**Computed mean nearest-neighbour distance and elastic constant C11 for crystals of space group P-4m2**

We ran r2SCAN in the unnamed plane-wave code on 13 crystals of space group P-4m2. What came out is the mean nearest-neighbour distance and elastic constant C11 you see in the table.

| crystal | mean nearest-neighbour distance (Å) | C11 (GPa) |
|---|---|---|
| InAgSe2 | 2.625 | 77.3 |
| Al3CuP2S2 | 2.321 | 163.3 |
| Ga3AlAs4 | 2.454 | 144.6 |
| Gd2O3 | 2.302 | 191.2 |
| Y2O3 | 2.265 | 199.4 |
| Si3C | 2.061 | 227.5 |
| AlGa3Sb4 | 2.659 | 105.6 |
| GeSn2C | 2.362 | 143.2 |
| Ti2Pt2SiGe | 2.550 | 284.0 |
| Al3CuP2Te2 | 2.457 | 131.0 |
| TaSiC2 | 1.969 | 368.0 |
| GaBP2 | 2.114 | 243.7 |
| Al3CuP2Se2 | 2.384 | 146.7 |

The mean nearest-neighbour distance and the elastic constant C11 mostly pull in opposite directions. The crystals with the larger mean nearest-neighbour distance tend to have the lower elastic constant C11. Here's an exception. The mean nearest-neighbour distance of Ti2Pt2SiGe, 2.550 Å, is larger than the 2.321 Å of Al3CuP2S2. Even so, the elastic constant C11 of Ti2Pt2SiGe is higher: 284.0 GPa, where Al3CuP2S2 has 163.3 GPa. Here's a series where just one element moves down its group: Al3CuP2S2 163.3 GPa, Al3CuP2Se2 146.7 GPa, Al3CuP2Te2 131.0 GPa. Each step lowers the elastic constant C11.